**Table of magnesium vacancies with their maximum atomic spin moment, maximum gap near the Fermi level and maximum shift of a host atom**

Below you'll find maximum atomic spin moment, maximum gap near the Fermi level and maximum shift of a host atom for 12 magnesium vacancies. These are calculated values (PBE, run in the unnamed plane-wave code).

| crystal | crystal structure | defect | max. spin moment of an atom (μB) | max. gap near the Fermi level (eV) | max. shift of a host atom (Å) |
|---|---|---|---|---|---|
| Mg3ZnO4 | Cmmm | Mg vacancy (site 1 of 2), cell of 31 atoms | 0.165 | 3.150 | 0.150 |
| Mg2SiO4 | spinel | Mg vacancy, cell of 55 atoms | 0.174 | 4.565 | 0.146 |
| Mg2SiGeO6 | R3 | Mg vacancy (site 1 of 2), cell of 39 atoms | 0.209 | 4.179 | 0.174 |
| Mg2SiSnN4 | I-4 | Mg vacancy (site 2 of 2), cell of 39 atoms | 0.233 | 1.510 | 0.213 |
| Mg3Zn2O5 | R-3m | Mg vacancy (site 2 of 2), cell of 39 atoms | 0.245 | 2.573 | 0.167 |
| MgZnO2 | P-4m2 | Mg vacancy, cell of 31 atoms | 0.277 | 1.846 | 0.237 |
| Mg2TiO4 | spinel | Mg vacancy, cell of 27 atoms | 0.280 | 4.038 | 0.167 |
| Mg2ZnHgO4 | Amm2 | Mg vacancy, cell of 31 atoms | 0.300 | 0.771 | 0.530 |
| MgO | wurtzite | Mg vacancy, cell of 47 atoms | 0.343 | 3.139 | 0.352 |
| MgS | P3m1 | Mg vacancy (site 6 of 8), cell of 63 atoms | 0.378 | 2.607 | 0.302 |
| MgGeO3 | C2/m | Mg vacancy, cell of 29 atoms | 0.420 | 2.515 | 0.287 |
| Na6MgO4 | P6_3mc | Mg vacancy, cell of 43 atoms | 0.504 | 2.044 | 0.214 |

Crystals with a larger maximum shift of a host atom mostly have a larger maximum atomic spin moment as well, though not in every case. One exception is the Mg vacancy in Mg2ZnHgO4 compared with the Mg vacancy in Na6MgO4: the maximum shift of a host atom of the Mg vacancy in Mg2ZnHgO4 is larger (0.530 Å against 0.214 Å), but its maximum atomic spin moment is smaller, at 0.300 μB against 0.504 μB. Of all the crystals listed, the Mg vacancy in Mg2ZnHgO4 has the largest maximum shift of a host atom and the Mg vacancy in Mg2SiO4 the smallest maximum shift of a host atom: 0.530 Å and 0.146 Å, respectively.